Calculations with r2SCAN in VASP provide the density of states near the Fermi level, surface energy and work function of the 10 films that contain tantalum shown in the table below.

```
crystal           crystal structure    film  DOS within 0.2 eV of the Fermi level (states/eV per atom)  surface energy (J/m²)  work function (eV)
Ta4InTe4Se4(001)              F-43m  11.0 Å                                                      0.386                    0.2                 4.7
TaAsO(010)                   P2_1/c  11.3 Å                                                      0.232                    0.9                 4.6
Ta2W2Mo3(110)                  C2/m   4.4 Å                                                      0.909                    3.3                 4.4
Ta2NbIr(110)                Heusler   4.5 Å                                                      1.035                    2.5                 4.4
TaMoC2(11-20)                 P-6m2   7.4 Å                                                      0.561                    3.1                 4.2
Ta8W(100)                    I4/mmm  14.7 Å                                                      0.800                    2.6                 3.8
TaMoN(110)                   P4/nmm   6.5 Å                                                      0.496                    2.5                 3.8
TaO2(110)                  I4_1/amd   5.7 Å                                                      0.360                    2.1                 3.7
Ta2C(11-20)               CdI2 type   4.6 Å                                                      0.733                    3.6                 3.6
HfTaNbC3(110)                  I4mm   6.7 Å                                                      0.216                    1.6                 3.3
```

As a rule, though with some exceptions, the crystals with a higher surface energy are also those with a higher density of states near the Fermi level. Ta2C(11-20) departs from this trend. Its surface energy is higher than that of Ta2NbIr(110) (3.6 J/m² against 2.5 J/m²), yet its density of states near the Fermi level is lower (0.733 states/eV per atom against 1.035 states/eV per atom). Within this set, the highest surface energy belongs to Ta2C(11-20) (3.6 J/m²), while the lowest surface energy is found for Ta4InTe4Se4(001) (0.2 J/m²).